Listed below are change in volume per atom and distance to the site's neighbours of 10 copper-doped crystals that contain sulfur. All values were calculated with PBEsol using VASP 6.6.1.

| crystal | crystal structure | defect | change in volume (%) | mean distance to neighbours (Å) |
|---|---|---|---|---|
| SnPbSeS | R3m | Cu-doped, cell of 28 atoms | -1.92 | 2.7354 |
| MnS | R-3m | Cu-doped, cell of 28 atoms | -1.45 | 2.4688 |
| MgCd3Se2S2 | P3m1 | Cu-doped, cell of 32 atoms | -1.55 | 2.3877 |
| Mg3Se2S | Imm2 | Cu-doped, cell of 30 atoms | -1.57 | 2.3830 |
| MgZn3Se2S2 | P3m1 | Cu-doped, cell of 32 atoms | -0.84 | 2.3704 |
| MgZnCd2S4 | P3m1 | Cu-doped, cell of 32 atoms | -0.87 | 2.3325 |
| MgCd3S4 | R3m | Cu-doped, cell of 32 atoms | -1.57 | 2.3244 |
| CdZnS2 | R3m | Cu-doped, cell of 28 atoms | -0.92 | 2.3097 |
| PdPtS2 | Pmm2 | Cu-doped, cell of 32 atoms | -0.17 | 2.2741 |
| Zn2CdS3 | P3m1 | Cu-doped, cell of 24 atoms | -3.33 | 2.2597 |

At the ends of the distance to the site's neighbours range stand Cu-doped Zn2CdS3, with 2.2597 Å, and Cu-doped SnPbSeS, with 2.7354 Å. In these data, distance to the site's neighbours does not follow change in volume per atom in any clear way. The distance to the site's neighbours averages 2.4691 Å among the 4 crystals that contain selenium and 2.3282 Å among the rest.